Calculated band gap, electron affinity and ionisation energy of sheets that contain tin

For 20 sheets that contain tin, we calculated the band gap, electron affinity and ionisation energy with PBE, using CP2K. The results are collected in the table below.

| crystal | band gap (eV) | electron affinity (eV) | ionisation energy (eV) |
|---|---|---|---|
| ZrSn2Se6 | 0.27 | 5.712 | 5.98 |
| GeSn3TeSe2S | 1.08 | 3.445 | 4.53 |
| Sc2SnTe4 | 0.63 | 4.466 | 5.09 |
| Hf2SnSe6 | 0.42 | 5.528 | 5.95 |
| Sn3Se2S2O2 | 1.55 | 5.089 | 6.64 |
| Ge3SnC4 | 2.06 | 2.726 | 4.78 |
| GeSnI4 | 1.91 | 3.932 | 5.84 |
| GeSnSb4Te2Se6 | 0.47 | 4.990 | 5.46 |
| Sn2SeS | 1.15 | 3.354 | 4.51 |
| MgSnO2 | 2.24 | 2.814 | 5.05 |
| ZrSnN2Cl2 | 1.22 | 6.025 | 7.24 |
| GeSnSb4Te8 | 0.53 | 4.288 | 4.82 |
| GeSnSb4Te6Se2 | 0.57 | 4.506 | 5.07 |
| SnCl2 | 2.40 | 4.646 | 7.05 |
| HfSnN2Cl2 | 1.31 | 5.960 | 7.27 |
| TiSn2Se6 | 0.00 | 5.920 | 6.02 |
| MoSnS4 | 0.00 | 5.820 | 5.93 |
| Sn4TeSe4S3 | 0.69 | 5.383 | 6.07 |
| GeSnC2 | 1.73 | 2.971 | 4.70 |
| TiSn2S6 | 0.38 | 6.575 | 6.96 |

HfSnN2Cl2 has the highest ionisation energy in the table, at 7.27 eV, and Sn2SeS has the lowest ionisation energy, at 4.51 eV. Crystals with a higher ionisation energy mostly show a larger electron affinity too, although not every pair need follow this. SnCl2 and MoSnS4 run against this pattern. SnCl2 has the higher ionisation energy (7.05 eV vs. 5.93 eV), and still its electron affinity, 4.646 eV, is smaller than the 5.820 eV found for MoSnS4. Another case runs against the tendency as well. Although the ionisation energy of Sn3Se2S2O2 (6.64 eV) is higher than that of ZrSn2Se6 (5.98 eV), the electron affinity of Sn3Se2S2O2 is smaller than that of ZrSn2Se6, with 5.089 eV against 5.712 eV. Splitting the table, we find a mean ionisation energy of 7.19 eV for the 3 crystals that contain chlorine and of 5.49 eV for all others. GeSnI4 (5.84 eV) and MoSnS4 (5.93 eV) match closely in ionisation energy. Their electron affinity, however, is 3.932 eV and 5.820 eV, respectively.